Mean nearest-neighbour distance, minimum direct gap and electron affinity for a set of sheets that contain sulfur

Below are the mean nearest-neighbour distance, minimum direct gap and electron affinity of 8 sheets that contain sulfur. The values are results of PBEsol calculations carried out with GPAW 26.7.0.

| crystal | mean nearest-neighbour distance (Å) | minimum direct gap (eV) | electron affinity (eV) |
|---|---|---|---|
| Zr3TeSeS4 | 2.5931 | 1.08 | 5.22 |
| HfMoSnS6 | 2.4500 | 0.26 | 5.52 |
| CdSnAs2S6 | 2.3028 | 1.41 | 4.67 |
| TaHgSeS2 | 2.3350 | 1.65 | 4.47 |
| Zr3HfSe6S2 | 2.6125 | 0.36 | 5.29 |
| Ga3Tl3Se4S2 | 2.4612 | 1.18 | 4.65 |
| Sc2Ge2S5 | 2.5708 | 0.84 | 5.10 |
| ZrS3 | 2.3380 | 1.06 | 4.95 |

Of all crystals in the table, TaHgSeS2 has the largest minimum direct gap, at 1.65 eV. HfMoSnS6 has the smallest, at 0.26 eV. Crystals with a larger minimum direct gap mostly have a smaller electron affinity. One exception is Zr3TeSeS4. Its minimum direct gap is larger than that of Sc2Ge2S5 (1.08 eV against 0.84 eV), but its electron affinity, 5.22 eV, is larger than that of Sc2Ge2S5, 5.10 eV.